## A table of band gap and effective hole mass for crystals of four elements

Calculated band gap and effective hole mass are given for 6 crystals of four elements, using rSCAN as implemented in VASP 6.6.1. Geometry relaxation had been carried out with PBE before these calculations.

```
crystal     structure  band gap (eV)  hole mass (mₑ)
AlGa2Sb2P        Imm2           0.45           0.112
Al3GaB2As6         Cm           0.58           0.235
Si4GePbN8         R3m           1.28           0.979
CdPbSeS            Cm           1.52           0.724
La2CrAlO6         R-3           2.69           2.783
GeSnBi2O7        Imma           2.97           1.818
```

With 2.97 eV, the band gap of GeSnBi2O7 is the largest in the set. At the other end, AlGa2Sb2P has 0.45 eV. The data show a tendency for band gap to be larger where effective hole mass is larger. This does not hold for Si4GePbN8 and CdPbSeS: Si4GePbN8 has the larger effective hole mass (0.979 mₑ against 0.724 mₑ), but its band gap is smaller (1.28 eV against 1.52 eV).

As with any such calculation, the results leave open whether all of these crystals can be made. Several exist only on paper.